# Crystals of space group Cm: formation energy and density

This page gathers formation energy and density for 17 crystals of space group Cm. None of these numbers are measured. They come from r2SCAN calculations run in the unnamed plane-wave code.

| crystal | formation energy (eV/atom) | density (g/cm³) |
|---|---|---|
| Si3Ge4Sn2C | 0.25 | 4.89 |
| Co3Ni3Sn4TeS3 | -0.21 | 7.56 |
| NbGa2SbO8 | -2.11 | 5.38 |
| ZnCu2SiSeS3 | -0.64 | 4.41 |
| Si5SnC2 | 0.25 | 3.86 |
| Mg2Zn4Te3S3 | -0.89 | 4.33 |
| CaMg2ZnCd2S6 | -1.33 | 3.25 |
| ScAl3Ga2N6 | -1.30 | 4.26 |
| B2PN | -0.33 | 3.17 |
| CaMg3Se4 | -1.58 | 3.14 |
| La4C4S3O | -1.53 | 4.54 |
| GeSnTe2 | -0.14 | 6.07 |
| Ta3W3C5 | -0.31 | 15.35 |
| Al6GaP7 | -0.72 | 2.59 |
| ZrHfTi3MoN6 | -1.64 | 7.87 |
| AlGa3As2P2 | -0.52 | 4.32 |
| CuAg2C3S3N3 | 0.17 | 3.06 |

The mean formation energy is 0.04 eV/atom for the 4 crystals that contain tin and -0.98 eV/atom for all others. Knowing the formation energy of one of these crystals tells you little about its density.